## Table of density of states near the Fermi level and mean nearest-neighbour distance for crystals of four elements

We calculate the density of states near the Fermi level and mean nearest-neighbour distance of 8 crystals of four elements with rev-vdW-DF2, using VASP 6.6.1, and collect the results in the table below. We take the mean atomic mass from the formula, not from the calculations.

```
crystal	DOS within 0.2 eV of the Fermi level (states/eV per atom)	mean nearest-neighbour distance (Å)	mean atomic mass (u)
CsScBr2Cl (P4/mmm)	0.577	2.8459	74.62
AlPd3Pb2Br2 (Imm2)	0.351	2.7013	115.06
TiMoTe2Se2 (P-6m2)	0.448	2.6620	92.83
ZrVMoS6 (P3m1)	0.362	2.4519	47.83
Al3SbSeS2 (Cm)	0.410	2.3799	49.40
InBSbAs (R3m)	0.383	2.3146	80.58
AlGa2SbN2 (P3m1)	0.196	2.0837	52.70
Si3SnPbC3 (P3m1)	0.229	2.0640	55.77
```

Most crystals that have a higher density of states near the Fermi level also show a larger mean nearest-neighbour distance. Compare Al3SbSeS2 with AlPd3Pb2Br2: Al3SbSeS2 has the higher density of states near the Fermi level, 0.410 states/eV per atom against 0.351 states/eV per atom, while its mean nearest-neighbour distance of 2.3799 Å is smaller than the 2.7013 Å of AlPd3Pb2Br2. The mean nearest-neighbour distance ranges from 2.0640 Å for Si3SnPbC3 to 2.8459 Å for CsScBr2Cl.